**Results for crystals of space group P2/m: formation energy and density**

The table below holds the formation energy and density of 11 crystals of space group P2/m. All values were calculated with PBEsol in VASP.

```json
[
  {"crystal": "ZrW2MoN4", "formation energy (eV/atom)": -0.7591, "density (g/cm³)": 12.24},
  {"crystal": "HfCd4SiO8", "formation energy (eV/atom)": -1.9281, "density (g/cm³)": 7.78},
  {"crystal": "Mo2AsPO", "formation energy (eV/atom)": -0.5526, "density (g/cm³)": 6.17},
  {"crystal": "Cu5Pt", "formation energy (eV/atom)": -0.0698, "density (g/cm³)": 11.73},
  {"crystal": "AgAu2Pt", "formation energy (eV/atom)": -0.0014, "density (g/cm³)": 17.74},
  {"crystal": "Ti6TaWC8", "formation energy (eV/atom)": -0.8058, "density (g/cm³)": 7.70},
  {"crystal": "Y2ScBN4", "formation energy (eV/atom)": -0.9059, "density (g/cm³)": 5.04},
  {"crystal": "NbAlP2Cl2", "formation energy (eV/atom)": -0.5081, "density (g/cm³)": 3.84},
  {"crystal": "AlGa3InN5", "formation energy (eV/atom)": -0.3018, "density (g/cm³)": 7.12},
  {"crystal": "HfTa2C3", "formation energy (eV/atom)": -0.8179, "density (g/cm³)": 14.09},
  {"crystal": "Ti3VAl6Ni2", "formation energy (eV/atom)": -0.4349, "density (g/cm³)": 4.63}
]
```

Of the crystals listed, AgAu2Pt has the highest density, at 17.74 g/cm³, and NbAlP2Cl2 the lowest density, at 3.84 g/cm³. The density does not follow the formation energy in any clear way here. Averaged over the 3 crystals that contain aluminium, the density is 5.20 g/cm³, against 10.31 g/cm³ for the rest.